Table of band gaps for crystals that contain oxygen

For 8 crystals that contain oxygen, the band gaps were calculated with HSE12 using VASP, and the results are collected below. All calculations used structures relaxed beforehand with HSE06. The listed mean atomic mass derives from composition alone, not from the calculations.

| crystal | structure | band gap (eV) | mean atomic mass (u) |
|---|---|---|---|
| Ba2TlRuO6 | Fm-3m | 1.959 | 67.61 |
| Ba2LuRuO6 | Fm-3m | 2.662 | 64.67 |
| Li3AlGa2O6 | Cm | 3.316 | 23.60 |
| ZrSnO4 | I-4m2 | 5.516 | 45.66 |
| ZrSnO4 | I4_1/a | 5.601 | 45.66 |
| GaHO2 | Pnma | 6.016 | 25.68 |
| ZrO2 | P4_2/nmc | 6.265 | 41.07 |
| HfO2 | P4_2/nmc | 6.854 | 70.16 |

- The band gap is largest for HfO2, at 6.854 eV, and smallest for Ba2TlRuO6, at 1.959 eV.
- Compared across the table, mean atomic mass and band gap follow no evident pattern.
- For the 3 crystals that contain zirconium, the mean band gap comes to 5.794 eV. The other crystals average 4.161 eV.